# Elastic constant C12 and Debye temperature across crystals that contain barium, calculated values

The elastic constant C12 and Debye temperature of 14 crystals that contain barium are tabulated below. I obtained them from calculations with rigid-ion Morse, carried out in LAMMPS. Mean atomic mass is fixed by the formula, so it is not a result of these calculations.

| crystal | structure | C12 (GPa) | elastic Debye temperature (K) | mean atomic mass (u) |
|---|---|---|---|---|
| Ba3Zr2SnO9 | P-3m1 | 101.52 | 527 | 57 |
| BaCaZr2O6 | Fm-3m | 73.92 | 600 | 46 |
| Ba3TiSn2O9 | P4/mmm | 105.08 | 508 | 56 |
| Ba2CaSn3O9 | P4/mmm | 97.24 | 511 | 54 |
| Ba2TiSnO6 | Fm-3m | 117.86 | 508 | 54 |
| BaSrZr2O6 | P4/mmm | 78.61 | 571 | 50 |
| BaCaSn2O6 | P4/mmm | 96.56 | 525 | 51 |
| BaSnO3 | R-3 | 83.62 | 350 | 61 |
| BaSrTiSnO6 | F-43m | 114.30 | 537 | 49 |
| BaSrZr2O6 | I-42m | 99.60 | 558 | 50 |
| BaSrTi2O6 | Fm-3m | 128.33 | 580 | 42 |
| Ba3Zr2TiO9 | P4/mmm | 91.37 | 558 | 52 |
| BaSiO3 | cubic perovskite | 188.75 | 521 | 43 |
| Ba2SnO4 | I4/mmm | 61.75 | 355 | 65 |

Crystals with a higher mean atomic mass tend to have a lower Debye temperature, though not in every case. I find that Ba3Zr2TiO9 and BaSiO3 break the tendency. Ba3Zr2TiO9 has the higher mean atomic mass (52 u to 43 u), while its Debye temperature, 558 K, is higher than that of BaSiO3, 521 K.

Of all entries, BaCaZr2O6 shows the highest Debye temperature (600 K), while BaSnO3 shows the lowest Debye temperature (350 K). I split the table into the 8 crystals that contain tin and the remainder. The mean Debye temperature is 478 K in the first group and 565 K in the second. I cannot judge from these calculations whether each of these crystals can be made. Some exist only as calculated structures on paper.